Here are 10 crystals that contain selenium. For each I give the formation energy and volume per atom as I calculated them at the PET-OMAD-S level with UPET 0.3.1.

```
crystal        structure  formation energy (eV/atom)  volume per atom (Å³)
Pd4TeSe7              R3                       -0.29                  19.9
Zn3Se2S             Imm2                       -0.72                  21.3
Sc2AlGaSe6            R3                       -1.10                  22.3
ZnSn2Se3           P-3m1                       -0.42                  23.4
Zn3HgSe4             R3m                       -0.53                  23.9
ZnPbSeS             Pmm2                       -0.42                  25.0
La3YSe4            Pm-3m                       -1.85                  26.3
Bi4Te3Se3             C2                       -0.19                  30.5
CsK3Na4Se4         P-43m                       -0.99                  33.4
Cs6YSc2As3Se3      P-62m                       -0.65                  41.1
```

Volume per atom and formation energy don't seem to be connected here in any obvious way. The spread in volume per atom is set by Cs6YSc2As3Se3, at 41.1 Å³, and Pd4TeSe7, at 19.9 Å³.